## Minimum direct gap and ionisation energy of films with (100) faces from calculation

Using PBEsol in the unnamed plane-wave code, we calculated the minimum direct gap and ionisation energy of 9 films with (100) faces, which the table below summarizes.

```
crystal            crystal structure                     film  minimum direct gap (eV)  ionisation energy (eV)
BiVO4(100)                  I4_1/amd                    3.7 Å                    3.247                    7.41
TiO2(100)                       Pbcn                    6.8 Å                    2.581                    7.82
GaInS2(100)                   Pmn2_1                    7.5 Å                    1.451                    5.91
ZnO(100)                    P4_2/mnm                    5.5 Å                    1.384                    5.41
Cd4HgTe5(100)                    I-4                   10.3 Å                    1.008                    5.15
Ga5Sb3As2(100)                     –   8 Å, As at the surface                    0.702                    4.69
Ca2PtO4(100)                    Pbam                    5.7 Å                    0.500                    3.92
Zn3Hg3Te2Se4(100)                  –  11 Å, Te at the surface                    0.469                    4.85
CsAg3S2(100)                    C2/m                   21.9 Å                    0.399                    4.02
```

A larger minimum direct gap is, in most cases, accompanied by a higher ionisation energy. The trend does not hold for BiVO4(100) and TiO2(100). Although the minimum direct gap of BiVO4(100) is larger (3.247 eV compared with 2.581 eV), its ionisation energy is lower, at 7.41 eV against 7.82 eV.

For the 4 crystals that contain oxygen, the mean minimum direct gap is 1.928 eV. The remaining crystals average 0.806 eV. The minimum direct gap spans from 0.399 eV for CsAg3S2(100) to 3.247 eV for BiVO4(100).